**Calculated electron affinity, ionisation energy and band gap for films that contain potassium**

Below, the electron affinity, ionisation energy and band gap are listed for 7 films that contain potassium. These values were obtained from calculations with LAK in VASP. The crystal structures had been relaxed with PBE before these calculations were made.

| crystal | crystal structure | film | electron affinity (eV) | ionisation energy (eV) | band gap (eV) |
|---|---|---|---|---|---|
| KNaCl2(110) | – | 8 Å, K at the surface | 0.86 | 5.99 | 5.132 |
| KBr(001) | rock salt | 6.7 Å | 1.38 | 6.35 | 4.962 |
| KI(001) | rock salt | 18.0 Å | 1.62 | 6.01 | 4.393 |
| KClO4(001) | – | 7 Å, O at the surface | 1.75 | 7.93 | 6.179 |
| K4ZnP2(11-20) | R-3m | 11.3 Å | 2.03 | 2.82 | 0.788 |
| K2TaAgS4(010) | Fddd | 10.1 Å | 3.24 | 5.31 | 2.076 |
| KSeClO3(001) | – | 7 Å, Se at the surface | 4.43 | 6.03 | 1.603 |

Of all crystals listed, KSeClO3(001) has the largest electron affinity, at 4.43 eV, and KNaCl2(110) the smallest, at 0.86 eV. Where the band gap is larger, the electron affinity is mostly smaller. An exception is seen with KClO4(001) and KBr(001): KClO4(001) has the larger band gap (6.179 eV against 4.962 eV), yet its electron affinity (1.75 eV) is larger than that of KBr(001) (1.38 eV).